Values for shear modulus and transverse speed of sound of 17 crystals of the Cu3Au type come from PBEsol calculations run in GPAW.

```
crystal,shear modulus (GPa),transverse speed of sound (km/s)
Mg3In,21.21,2.442
NaTl3,8.75,0.947
ZrHg3,32.55,1.537
Pd3Pt,57.80,1.992
AgMo3,99.23,3.045
PdPt3,69.29,1.896
TiNi3,109.66,3.648
YTl3,20.83,1.345
NbCd3,56.29,2.435
PtMo3,132.83,3.163
Co3Ir,152.68,3.348
NiIr3,171.88,2.946
HfAl3,68.48,3.264
LiPt3,96.80,2.349
CoIr3,214.92,3.273
Cd3Mo,52.76,2.301
LiIn3,13.77,1.449
```

A higher shear modulus usually goes with a higher transverse speed of sound. Compare PdPt3 and Mg3In: the shear modulus of PdPt3 is higher (69.29 GPa against 21.21 GPa), while its transverse speed of sound is lower (1.896 km/s against 2.442 km/s). TiNi3 has the highest transverse speed of sound (3.648 km/s), NaTl3 the lowest (0.947 km/s).